Calculated outward shift of the neighbours, defect formation energy, maximum shift of a host atom and density of states near the Fermi level of point defects in crystals that contain nitrogen

All outward shift of the neighbours, defect formation energy, maximum shift of a host atom and density of states near the Fermi level values for the 18 point defects in crystals that contain nitrogen below were calculated in the unnamed code at the r2SCAN level.

<table>
<tr><th>crystal</th><th>crystal structure</th><th>defect</th><th>mean outward shift of neighbours (Å)</th><th>defect formation energy (eV)</th><th>max. shift of a host atom (Å)</th><th>DOS within 0.4 eV of the Fermi level (states/eV per atom)</th></tr>
<tr><td>Hf3InN4</td><td>Pm-3m</td><td>Hf-on-In antisite, cell of 32 atoms</td><td>0.01</td><td>−4.559</td><td>0.06</td><td>0.275</td></tr>
<tr><td>TaWN2</td><td>Imm2</td><td>Ta-on-W antisite, cell of 32 atoms</td><td>0.01</td><td>−2.331</td><td>0.01</td><td>0.331</td></tr>
<tr><td>Zr2CN</td><td>P4/mmm</td><td>N-on-C antisite, cell of 32 atoms</td><td>0.02</td><td>−1.644</td><td>0.03</td><td>0.252</td></tr>
<tr><td>MoN</td><td>P6_3mc</td><td>Mo vacancy (site 1 of 2), cell of 31 atoms</td><td>0.00</td><td>−0.047</td><td>0.17</td><td>0.372</td></tr>
<tr><td>Hf4N3</td><td>I4/mmm</td><td>N vacancy (site 2 of 2), cell of 34 atoms</td><td>0.01</td><td>0.090</td><td>0.03</td><td>0.459</td></tr>
<tr><td>ZrHfNbN3</td><td>Imm2</td><td>Nb vacancy, cell of 29 atoms</td><td>0.09</td><td>0.535</td><td>0.16</td><td>0.268</td></tr>
<tr><td>CrMoCN</td><td>P-6m2</td><td>C-on-N antisite, cell of 32 atoms</td><td>0.00</td><td>0.911</td><td>0.01</td><td>0.367</td></tr>
<tr><td>In6PN5</td><td>P3m1</td><td>N vacancy (site 3 of 5), cell of 35 atoms</td><td>−0.12</td><td>1.372</td><td>0.59</td><td>0.117</td></tr>
<tr><td>WN</td><td>wurtzite</td><td>W vacancy, cell of 35 atoms</td><td>0.07</td><td>1.505</td><td>0.30</td><td>0.538</td></tr>
<tr><td>TaNbCN</td><td>Pmm2</td><td>C vacancy (next to 2 Nb and 4 Ta), cell of 31 atoms</td><td>0.05</td><td>1.799</td><td>0.05</td><td>0.444</td></tr>
<tr><td>Al5GaAs3N3</td><td>P3m1</td><td>Al-on-As antisite (next to 1 Al and 3 Ga), cell of 48 atoms</td><td>0.04</td><td>1.812</td><td>0.20</td><td>0.069</td></tr>
<tr><td>Zr2TaNb5N5</td><td>Pmm2</td><td>Zr vacancy (5-fold site), cell of 25 atoms</td><td>0.01</td><td>3.086</td><td>0.13</td><td>0.519</td></tr>
<tr><td>Ti2AlN3</td><td>C2/m</td><td>N vacancy (site 3 of 4), cell of 35 atoms</td><td>0.06</td><td>3.322</td><td>0.10</td><td>0.257</td></tr>
<tr><td>Nb2CrWN2</td><td>P4mm</td><td>Nb vacancy (site 2 of 2), cell of 23 atoms</td><td>0.06</td><td>3.473</td><td>0.09</td><td>0.390</td></tr>
<tr><td>TiNb3N4</td><td>P-6m2</td><td>Nb vacancy (site 2 of 2), cell of 31 atoms</td><td>0.09</td><td>3.700</td><td>0.22</td><td>0.344</td></tr>
<tr><td>NbN</td><td>WC type</td><td>Nb vacancy, cell of 53 atoms</td><td>0.11</td><td>3.817</td><td>0.12</td><td>0.155</td></tr>
<tr><td>Ta2Nb3N5</td><td>P-6m2</td><td>Nb vacancy (site 1 of 2), cell of 39 atoms</td><td>0.07</td><td>3.973</td><td>0.16</td><td>0.199</td></tr>
<tr><td>Hf4CN2</td><td>I-4m2</td><td>Hf vacancy (5-fold site), cell of 34 atoms</td><td>0.11</td><td>4.317</td><td>0.15</td><td>0.424</td></tr>
</table>

The defect formation energy is highest for the Hf vacancy in Hf4CN2, at 4.317 eV, and lowest for the Hf-on-In antisite in Hf3InN4, at −4.559 eV. There is a general tendency for the outward shift of the neighbours to be larger in crystals whose defect formation energy is higher. This is not without exceptions. The Zr vacancy in Zr2TaNb5N5, whose defect formation energy of 3.086 eV is higher than that of the Nb vacancy in ZrHfNbN3 (0.535 eV), has an outward shift of the neighbours of 0.01 Å, which is smaller than the 0.09 Å of the Nb vacancy in ZrHfNbN3. The 7 crystals that contain niobium have a mean defect formation energy of 2.912 eV, while the remaining ones average 0.432 eV. Only neutral defects are treated, and the energies assume that atoms are exchanged with the pure elements.